Lattice parameter b, lattice parameter a and maximum zone-centre phonon frequency without LO shift of crystals of space group Cmm2 that contain iridium

The table below collects the lattice parameter b, lattice parameter a and maximum zone-centre phonon frequency without LO shift for 6 crystals of space group Cmm2 that contain iridium, computed with MACE-MPA-0 in MACE 0.3.16. Keep in mind that the mean atomic mass is not an output of the calculations, because the formula fixes it.

| crystal | b (Å) | a (Å) | mean atomic mass (u) | max. phonon at Γ, no LO shift (cm⁻¹) |
|---|---|---|---|---|
| NbIr2RuO8 | 6.62 | 6.59 | 59 | 687.7 |
| Hf2VIrO8 | 6.78 | 6.72 | 61 | 705.4 |
| Hf2TaIrO8 | 6.85 | 6.81 | 72 | 732.9 |
| Hf2NbIrO8 | 6.88 | 6.83 | 64 | 699.6 |
| Al4CoCu2Ir | 8.04 | 5.05 | 61 | 471.5 |
| Al7CoCu4Ir4 | 8.05 | 5.12 | 79 | 454.6 |

There's a trend here: go to a higher mean atomic mass and the lattice parameter b tends to be larger too. One exception is Hf2TaIrO8 against Al4CoCu2Ir: Hf2TaIrO8 has the higher mean atomic mass (72 u against 61 u), yet its lattice parameter b is smaller, 6.85 Å against 8.04 Å. There is no simple group trend here. Moving one element down its column of the periodic table, the lattice parameter b changes direction along the way: Hf2VIrO8 6.78 Å, Hf2NbIrO8 6.88 Å, Hf2TaIrO8 6.85 Å. If we take just the 3 crystals that contain hafnium, their lattice parameter b averages 6.84 Å, against 7.57 Å for the other crystals. Of all the crystals here, Al7CoCu4Ir4 gives the largest lattice parameter b, 8.05 Å, and NbIr2RuO8 the smallest lattice parameter b, 6.62 Å.